## Selected films with (110) faces: calculated minimum direct gap, electron affinity and ionisation energy

The table lists the minimum direct gap, electron affinity and ionisation energy of 10 films with (110) faces, calculated with PBE+D3 in GPAW 26.7.0. Structures: relaxed with PBE prior to these calculations.

```
crystal         crystal structure                     film  minimum direct gap (eV)  electron affinity (eV)  ionisation energy (eV)
CsKTe3(110)                Cmc2_1                   13.9 Å                      0.7                    3.64                    4.31
Ga5Sb2As3(110)                  –  10 Å, Sb at the surface                      0.6                    4.10                    4.48
MgO(110)                rock salt                    7.5 Å                      1.9                    2.73                    4.63
InAs(110)             zinc blende                    6.6 Å                      0.9                    4.25                    4.83
GaSb(110)             zinc blende                    4.4 Å                      1.3                    3.91                    4.85
GaAs(110)                       –  10 Å, As at the surface                      1.0                    4.09                    4.96
InCuSe2(110)                I-42d                    4.2 Å                      1.3                    3.77                    5.07
CdTe(110)             zinc blende                   14.0 Å                      1.2                    4.14                    5.29
GaP(110)              zinc blende                    9.7 Å                      1.7                    4.30                    5.36
SnS2(110)                   I-42d                   10.8 Å                      1.5                    4.70                    6.24
```

The table shows a broad positive relation between ionisation energy and electron affinity: a higher ionisation energy usually accompanies a larger electron affinity. A deviation: InCuSe2(110) has ionisation energy 5.07 eV and electron affinity 3.77 eV, while Ga5Sb2As3(110) has ionisation energy 4.48 eV and electron affinity 4.10 eV. Although the ionisation energy of InCuSe2(110) is higher, its electron affinity is smaller. Comparison of GaAs(110) with InAs(110) gives a further exception. For ionisation energy, GaAs(110) gives 4.96 eV and InAs(110) gives 4.83 eV, so GaAs(110) has the higher ionisation energy. For electron affinity, GaAs(110) gives 4.09 eV and InAs(110) gives 4.25 eV, so the electron affinity of GaAs(110) is smaller. The electron affinity is largest for SnS2(110) and smallest for MgO(110), at 4.70 eV and 2.73 eV respectively.